### Data set: volume per atom, minimum direct gap and density of crystals of space group C2/m

What follows is a table of volume per atom, minimum direct gap and density for 9 crystals of space group C2/m, computed with the unnamed code at the r2SCAN+rVV10 level. The mean atomic mass is included for reference and comes from the formula, not from the calculations.

<table>
<tr><th>crystal</th><th>volume per atom (Å³)</th><th>minimum direct gap (eV)</th><th>density (g/cm³)</th><th>mean atomic mass (u)</th></tr>
<tr><td>GeSnBi4Te8</td><td>33.35</td><td>0.8</td><td>7.284</td><td>146.3</td></tr>
<tr><td>HfPt3Se8</td><td>23.07</td><td>1.0</td><td>8.370</td><td>116.3</td></tr>
<tr><td>Pt2Sn3S10</td><td>21.91</td><td>1.8</td><td>5.391</td><td>71.1</td></tr>
<tr><td>ZrPtS4</td><td>21.07</td><td>1.0</td><td>5.445</td><td>69.1</td></tr>
<tr><td>LuNbO4</td><td>14.68</td><td>4.0</td><td>6.258</td><td>55.3</td></tr>
<tr><td>HfTiO4</td><td>12.69</td><td>3.4</td><td>6.332</td><td>48.4</td></tr>
<tr><td>Lu2Si2O7</td><td>12.44</td><td>5.2</td><td>6.288</td><td>47.1</td></tr>
<tr><td>HfSn3O8</td><td>12.14</td><td>2.8</td><td>7.551</td><td>55.2</td></tr>
<tr><td>GeSn3O8</td><td>11.27</td><td>1.8</td><td>6.837</td><td>46.4</td></tr>
</table>

As a rule, though not without exceptions, the crystals whose volume per atom is larger are also those whose mean atomic mass is higher. An example that runs the other way is HfTiO4, whose volume per atom of 12.69 Å³ is larger than the 12.14 Å³ of HfSn3O8, while its mean atomic mass, 48.4 u, is lower than the 55.2 u found for HfSn3O8.